Crystals of space group P4/mmm that contain oxygen: density and volume per atom

The table below lists the density and volume per atom of 9 crystals of space group P4/mmm that contain oxygen. All values were calculated with PBEsol in Quantum ESPRESSO 7.5.

```
crystal,density (g/cm³),volume per atom (Å³)
Zn2Cd2SO3,6.84,13.2
BaCdO2,6.76,17.3
Ba2ZrTiO6,6.22,13.6
CaCdO2,5.38,14.2
BaSrO4,5.29,15.1
Sr2ZrTiO6,5.27,12.9
MoTeO6,4.85,13.7
CaSnSO2,4.49,16.5
Ca2ZrTiO6,4.17,12.6
```

In these data the volume per atom does not follow the density in any evident way. To obtain the density, divide the mean atomic mass (in u) by the volume per atom (in Å³) and multiply the result by 1.6605. This gives g/cm³. Whether each of these crystals can actually be made is not something these calculations answer. Some of them exist only on paper.